**Results for crystals that contain iodine: band gaps**

The table lists the band gaps of 8 crystals that contain iodine, calculated with PBE+D3 in VASP. Before these calculations, the structures were relaxed with PBE+D3(BJ). The mean atomic mass comes from the formula, not from the calculations.

| crystal | structure | band gap (eV) | mean atomic mass (u) |
|---|---|---|---|
| SrIF | P4/nmm | 4.377 | 77.84 |
| LiInI2Br2 | P2/m | 1.443 | 89.23 |
| LiAuICl | Pmm2 | 1.272 | 91.56 |
| CaMg2I6 | C2/m | 3.454 | 94.45 |
| NaAuICl | Pmm2 | 0.790 | 95.58 |
| In2PI | R3m | 0.888 | 96.88 |
| CdGeI6 | P312 | 0.000 | 118.31 |
| Au2IBr | Amm2 | 0.000 | 150.19 |

CaMg2I6 and NaAuICl have nearly the same mean atomic mass, 94.45 u and 95.58 u, but clearly different values of band gap, 3.454 eV and 0.790 eV. A higher mean atomic mass mostly goes with a smaller band gap. A counterexample is CaMg2I6, whose mean atomic mass of 94.45 u is higher than the 89.23 u of LiInI2Br2, while its band gap, 3.454 eV, is larger than the 1.443 eV found for LiInI2Br2. A mean band gap of 0.687 eV holds for the 3 crystals that contain gold, and one of 2.032 eV for the others.